Let's look at 7 point defects in crystals that contain platinum. We use UPET with PET-OMat-S to calculate their maximum shift of a host atom and outward shift of the neighbours, and the table sums them up.

| crystal | crystal structure | defect | max. shift of a host atom (Å) | mean outward shift of neighbours (Å) |
|---|---|---|---|---|
| Pt3Te4Se2 | Cm | Se vacancy (site 2 of 2), cell of 26 atoms | 0.169 | 0.101 |
| Fe6AuPt | P4/mmm | Au-on-Fe antisite (next to 8 Fe and 4 Pt), cell of 32 atoms | 0.131 | 0.072 |
| CoNiPt | I4mm | Pt-on-Co antisite, cell of 27 atoms | 0.105 | 0.052 |
| PdPtSi | P-62m | Si vacancy (next to 6 Pd and 3 Pt), cell of 26 atoms | 0.161 | -0.001 |
| Al2Pt | antifluorite | Pt vacancy, cell of 23 atoms | 0.011 | -0.011 |
| PtRu2 | Immm | Ru-on-Pt antisite, cell of 27 atoms | 0.042 | -0.036 |
| FeCo2Pt | Pmmm | Co-on-Pt antisite, cell of 32 atoms | 0.054 | -0.047 |

- The Se vacancy in Pt3Te4Se2 has the largest outward shift of the neighbours in the table, 0.101 Å, and the Co-on-Pt antisite in FeCo2Pt has the smallest, -0.047 Å.
- When the maximum shift of a host atom goes up, the outward shift of the neighbours mostly goes up with it.
- Not every pair follows it. The Co-on-Pt antisite in FeCo2Pt has a maximum shift of a host atom of 0.054 Å and the Pt vacancy in Al2Pt one of 0.011 Å, but the outward shift of the neighbours of the Co-on-Pt antisite in FeCo2Pt is -0.047 Å, which is smaller than the -0.011 Å of the Pt vacancy in Al2Pt.